This page collects the calculated elastic constant C12, c-axis thermal expansion coefficient at 300 K and heat capacity at 300 K of 6 crystals that contain oxygen, obtained with PBEsol in Quantum ESPRESSO 7.5.

```
crystal          C12 (GPa)  c-axis thermal expansion coefficient at 300 K (×10⁻⁶/K)  isobaric heat capacity at 300 K (J/(K·mol of atoms))
MgHgO2 (R-3m)           48                                                        4                                                  20.3
RbYO2 (R-3m)            54                                                       16                                                  22.1
LaYO3 (P-6m2)           90                                                        6                                                  21.4
Zr2CO (R-3m)           134                                                        7                                                  20.3
ZrO2 (P4_2/nmc)        223                                                       13                                                  19.3
HfO2 (P4_2/nmc)        238                                                       14                                                  19.5
```

The elastic constant C12 ranges from 48 GPa for MgHgO2 to 238 GPa for HfO2. Heat capacity at 300 K and elastic constant C12 mostly run opposite: a higher heat capacity at 300 K usually comes with a lower elastic constant C12. LaYO3 goes against this: its heat capacity at 300 K is higher than that of MgHgO2 (21.4 J/(K·mol of atoms) against 20.3 J/(K·mol of atoms)), yet its elastic constant C12 is higher (90 GPa against 48 GPa).